# Computed density of states near the Fermi level, surface energy and work function for a set of films with (11-20) faces

The following table holds the density of states near the Fermi level, surface energy and work function of 10 films with (11-20) faces. The values come from calculations in CP2K 2026.2 with PBE.

| crystal | crystal structure | film | DOS within 0.2 eV of the Fermi level (states/eV per atom) | surface energy (J/m²) | work function (eV) |
|---|---|---|---|---|---|
| Lu(11-20) | hcp | 7.0 Å | 1.80 | 1.13 | 2.789 |
| Ru(11-20) | hcp | 8.2 Å | 1.50 | 3.45 | 4.512 |
| Ti2BrN(11-20) | P-6m2 | 7.7 Å | 0.82 | 0.35 | 3.652 |
| VCoP2(11-20) | P6_3/mmc | 8.2 Å | 0.75 | 1.94 | 5.071 |
| TaWMo(11-20) | P3m1 | 11.3 Å | 0.67 | 2.93 | 4.623 |
| NiAuSn2(11-20) | P-3m1 | 6.3 Å | 0.59 | 0.85 | 4.313 |
| Ta2AsP(11-20) | P-6m2 | 5.0 Å | 0.56 | 1.99 | 4.573 |
| InAuSn(11-20) | P3m1 | 9.4 Å | 0.42 | 0.48 | 4.285 |
| LaScH4(11-20) | R-3m | 3.7 Å | 0.40 | 0.75 | 2.335 |
| ZrHfCN(11-20) | R3m | 9.8 Å | 0.38 | 3.18 | 3.226 |

Within this table, knowing the density of states near the Fermi level of a crystal does not indicate its work function. Lu(11-20) shows the highest density of states near the Fermi level in the table, 1.80 states/eV per atom. The lowest density of states near the Fermi level, 0.38 states/eV per atom, belongs to ZrHfCN(11-20).